## Band gap, lattice parameter a and effective hole mass for a set of crystals with the zinc-blende structure

The following table gathers calculated band gap, lattice parameter a and effective hole mass for 6 crystals with the zinc-blende structure. The calculations were performed in VASP 6.6.1 at the PW91 level.

| crystal | band gap (eV) | a (Å) | hole mass (mₑ) |
|---|---|---|---|
| CdSe | 0.5 | 6.20 | 0.137 |
| ZnSe | 1.1 | 5.73 | 0.217 |
| GaN | 1.6 | 4.55 | 0.336 |
| GaP | 1.6 | 5.50 | 0.196 |
| BeTe | 2.0 | 5.67 | 0.287 |
| AlN | 3.3 | 4.40 | 0.659 |

The lattice parameter a is largest for CdSe, with 6.20 Å, and smallest for AlN, with 4.40 Å. A larger lattice parameter a tends to go with a smaller effective hole mass in this table. Compare ZnSe with GaP. With 5.73 Å against 5.50 Å, ZnSe has a larger lattice parameter a, yet its effective hole mass of 0.217 mₑ is larger than the 0.196 mₑ of GaP.